Results for films with (001) faces: electron affinity and minimum direct gap

The table below lists the electron affinity and minimum direct gap of 8 films with (001) faces. All values were calculated with RPBE in GPAW. Before these calculations, the structures were relaxed with PBEsol.

| crystal | crystal structure | film | electron affinity (eV) | minimum direct gap (eV) |
|---|---|---|---|---|
| GeSnO4(001) | P2_1/c | 9.8 Å | 6.41 | 0.84 |
| GaN(001) | – | 8 Å, Ga at the surface | 4.03 | 1.91 |
| ZrSO(001) | P2_13 | 11.4 Å | 2.78 | 1.90 |
| GaAlN2(001) | – | 8 Å, Al at the surface | 2.41 | 2.60 |
| ScAlN2(001) | I4_1/amd | 8.4 Å | 2.24 | 1.39 |
| HfO2(001) | I4_1/amd | 13.1 Å | 2.07 | 3.81 |
| Na2S(001) | Pnma | 16.6 Å | 1.83 | 2.00 |
| LiI(001) | rock salt | 5.9 Å | 1.29 | 4.83 |

Crystals with a larger electron affinity tend to have a smaller minimum direct gap. One exception is GaN(001). Its electron affinity of 4.03 eV exceeds the 2.24 eV of ScAlN2(001), but its minimum direct gap (1.91 eV) is larger than that of ScAlN2(001) (1.39 eV). Among these crystals, LiI(001) reaches the largest minimum direct gap. The crystal with the smallest minimum direct gap is GeSnO4(001).